# Table of density of states near the Fermi level and work function for films with (010) faces

Listed here are the density of states near the Fermi level and work function of 13 films with (010) faces. All values were obtained from r2SCAN calculations run in GPAW 26.7.0. The structures used were not relaxed with the present method but had been relaxed earlier with PBE.

```
crystal       crystal structure                     film  DOS within 0.2 eV of the Fermi level (states/eV per atom)  work function (eV)
Hf4CN3(010)                C2/m                    8.1 Å                                                      0.486                3.37
HfTiSi2(010)             P2_1/m                    9.3 Å                                                      0.416                3.75
VMoH(010)                    Cm                    7.9 Å                                                      0.587                3.93
W3SiGe5(010)               Fmm2                   14.1 Å                                                      0.544                4.37
TiNbAl6(010)               C2/m                    9.6 Å                                                      0.553                4.41
TiGa6W(010)                C2/m                    7.6 Å                                                      0.566                4.44
Ga2Hg(010)                    –  12 Å, Hg at the surface                                                      0.530                4.48
CoWP(010)                  Pnma                    3.8 Å                                                      0.902                4.56
Ga(010)                       –  12 Å, Ga at the surface                                                      0.561                4.56
SiGeC(010)                 C2/m                    5.1 Å                                                      0.396                4.61
TiGe2(010)                 Fddd                   10.8 Å                                                      0.466                4.65
Cu2Pt(010)                 Immm                    9.2 Å                                                      0.501                4.98
MoP2(010)                Cmc2_1                    5.6 Å                                                      0.493                4.99
```

The highest density of states near the Fermi level in the table is found for CoWP(010) (0.902 states/eV per atom), and the lowest density of states near the Fermi level for SiGeC(010) (0.396 states/eV per atom). In this set of crystals, density of states near the Fermi level and work function do not appear to be related in any clear way.